We calculated the density and mean nearest-neighbour distance of 13 crystals of space group P3m1 with r2SCAN+D3(BJ), using VASP. The results are collected in the table.

| crystal | density (g/cm³) | mean nearest-neighbour distance (Å) |
|---|---|---|
| ZnAg2SiH8 | 3.235 | 1.5984 |
| Ga8P3N5 | 4.517 | 2.0498 |
| Al2AsN | 4.130 | 2.1116 |
| Al2Ga2Se3S | 4.020 | 2.4169 |
| Al6SbAs5 | 3.862 | 2.4605 |
| Ga8Te4Se3S | 5.152 | 2.4878 |
| Ti2Re2Se7S | 6.944 | 2.5121 |
| ZrHfSnS6 | 4.740 | 2.5550 |
| TiSn2Se3S3 | 4.915 | 2.5815 |
| PdTeSe | 7.930 | 2.6097 |
| Zr2TeSe2S | 5.291 | 2.6985 |
| HgPbSe2 | 7.279 | 2.7063 |
| Hf2SnTe2Se4 | 7.102 | 2.7506 |

On the whole, the density tended to be higher where the mean nearest-neighbour distance was larger. Al6SbAs5 and Ga8P3N5 went against the tendency. The mean nearest-neighbour distance was larger for Al6SbAs5 (2.4605 Å) than for Ga8P3N5 (2.0498 Å), while the density of Al6SbAs5 (3.862 g/cm³) was lower than that of Ga8P3N5 (4.517 g/cm³). Another case that did not fit was ZrHfSnS6 compared with Ga8Te4Se3S. With 2.5550 Å, ZrHfSnS6 had the larger mean nearest-neighbour distance of the two (Ga8Te4Se3S: 2.4878 Å). Its density, however, was lower, with 4.740 g/cm³ for ZrHfSnS6 and 5.152 g/cm³ for Ga8Te4Se3S. The mean nearest-neighbour distance ranged from 1.5984 Å for ZnAg2SiH8 to 2.7506 Å for Hf2SnTe2Se4.

Some of these crystals exist only on paper, and calculations of this kind do not tell whether they can be made.